### Crystals that contain aluminium: computed shear modulus, density and longitudinal speed of sound

The table below lists the shear modulus, density and longitudinal speed of sound of 13 crystals that contain aluminium, all calculated with PET-OMat-S in UPET.

| crystal | structure | shear modulus (GPa) | density (g/cm³) | longitudinal speed of sound (km/s) |
|---|---|---|---|---|
| Sc2AlInN4 | Fmmm | 121.8 | 5.324 | 8.2 |
| NbAl5 | P6_322 | 78.3 | 3.866 | 7.4 |
| Al4Co3Rh | Im-3m | 91.8 | 6.621 | 6.7 |
| TiTaAl6 | C2/m | 83.5 | 5.096 | 6.7 |
| Al2CoNi | P2/m | 69.3 | 6.019 | 6.5 |
| Al5CoNi3Ru | Amm2 | 74.5 | 6.363 | 6.5 |
| Al2B3As5 | R3m | 57.0 | 4.348 | 6.2 |
| Al2NiCu | P4/mmm | 55.8 | 5.816 | 6.0 |
| TiAl3CoNiRh2 | Amm2 | 48.2 | 7.098 | 5.7 |
| Al3Ga3As5P | P3m1 | 40.3 | 4.152 | 5.4 |
| Al4SbAs2P | Cmmm | 32.1 | 4.421 | 5.2 |
| AlCoNiPt | Pmm2 | 72.8 | 11.085 | 5.0 |
| Al2GaInSb4 | I-42m | 25.1 | 4.763 | 4.1 |

On the whole, a higher shear modulus goes with a higher longitudinal speed of sound in this table. Against this trend, AlCoNiPt has a higher shear modulus than Al2NiCu (72.8 GPa and 55.8 GPa), but a longitudinal speed of sound that is lower, 5.0 km/s as opposed to 6.0 km/s. The 3 crystals that contain arsenic have a mean shear modulus of 43.1 GPa, the others one of 72.1 GPa.